Calculations with LDA in Elk gave the minimum direct gaps of 6 crystals of space group R-3m, which are collected in the table. The structures used were those relaxed previously with rev-vdW-DF2, a separate method. Mean atomic masses follow from the formulas alone and are not part of the computed results.

```
crystal  minimum direct gap (eV)  mean atomic mass (u)
MgCl2                      5.117                 31.74
ZnCl2                      3.970                 45.43
CdCl2                      3.277                 61.10
ZnSnS2                     0.621                 62.05
HgCl2                      1.893                 90.50
Pb2SeS                     0.269                131.36
```

Of all entries, MgCl2 has the largest minimum direct gap (5.117 eV) and Pb2SeS the smallest (0.269 eV). In general, the minimum direct gap is smaller where the mean atomic mass is higher. An exception is found in HgCl2 and ZnSnS2: the mean atomic mass of HgCl2 is higher (90.50 u against 62.05 u), but its minimum direct gap of 1.893 eV is larger than the 0.621 eV of ZnSnS2. Along ZnCl2 3.970 eV, CdCl2 3.277 eV, HgCl2 1.893 eV, where a single element moves down its group, the minimum direct gap decreases from each member to the next. Although CdCl2 and ZnSnS2 are close in mean atomic mass, at 61.10 u and 62.05 u, their minimum direct gap is 3.277 eV and 0.621 eV respectively.